A comparison of mean nearest-neighbour distance and surface energy in films with (0001) faces

Using UPET with PET-MAD-S 1.6, the mean nearest-neighbour distance and surface energy were calculated for 14 films with (0001) faces, and the results are collected in the table below.

```json
[
  {"crystal": "Ag(0001)", "crystal structure": "hcp", "film": "14.1 Å", "mean nearest-neighbour distance (Å)": 2.90, "surface energy (J/m²)": 0.9},
  {"crystal": "Mo2P2O(0001)", "crystal structure": "R-3m", "film": "18.6 Å", "mean nearest-neighbour distance (Å)": 2.08, "surface energy (J/m²)": 0.9},
  {"crystal": "Al(0001)", "crystal structure": "hcp", "film": "9.4 Å", "mean nearest-neighbour distance (Å)": 2.82, "surface energy (J/m²)": 0.9},
  {"crystal": "YGa3(0001)", "crystal structure": "P6_3/mmc", "film": "6.8 Å", "mean nearest-neighbour distance (Å)": 2.79, "surface energy (J/m²)": 0.9},
  {"crystal": "Rh(0001)", "crystal structure": "hcp", "film": "8.8 Å", "mean nearest-neighbour distance (Å)": 2.65, "surface energy (J/m²)": 2.3},
  {"crystal": "NaBi3(0001)", "crystal structure": "P6_3/mmc", "film": "11.2 Å", "mean nearest-neighbour distance (Å)": 3.34, "surface energy (J/m²)": 0.3},
  {"crystal": "VSi2(0001)", "crystal structure": "P6_222", "film": "4.2 Å", "mean nearest-neighbour distance (Å)": 2.43, "surface energy (J/m²)": 2.3},
  {"crystal": "Fe2S3(0001)", "crystal structure": "R-3c", "film": "9.1 Å", "mean nearest-neighbour distance (Å)": 2.16, "surface energy (J/m²)": 1.5},
  {"crystal": "W2Mo5(0001)", "crystal structure": "R-3m", "film": "6.3 Å", "mean nearest-neighbour distance (Å)": 2.60, "surface energy (J/m²)": 3.4},
  {"crystal": "Mg(0001)", "crystal structure": "hcp", "film": "10.3 Å", "mean nearest-neighbour distance (Å)": 3.19, "surface energy (J/m²)": 0.6},
  {"crystal": "Li(0001)", "crystal structure": "hcp", "film": "10.2 Å", "mean nearest-neighbour distance (Å)": 3.03, "surface energy (J/m²)": 0.5},
  {"crystal": "Ru(0001)", "crystal structure": "hcp", "film": "8.5 Å", "mean nearest-neighbour distance (Å)": 2.58, "surface energy (J/m²)": 2.7},
  {"crystal": "Au(0001)", "crystal structure": "hcp", "film": "21.9 Å", "mean nearest-neighbour distance (Å)": 2.90, "surface energy (J/m²)": 0.7},
  {"crystal": "SiO2(0001)", "crystal structure": "P3_221", "film": "7.3 Å", "mean nearest-neighbour distance (Å)": 1.58, "surface energy (J/m²)": 2.5}
]
```

The mean nearest-neighbour distance and the surface energy tend to move in opposite directions, so a larger mean nearest-neighbour distance usually comes with a lower surface energy. An exception is Rh(0001): its mean nearest-neighbour distance is larger than that of Mo2P2O(0001) (2.65 Å against 2.08 Å), yet its surface energy is higher (2.3 J/m² against 0.9 J/m²). Among these crystals, the surface energy is highest for W2Mo5(0001) (3.4 J/m²) and lowest for NaBi3(0001) (0.3 J/m²).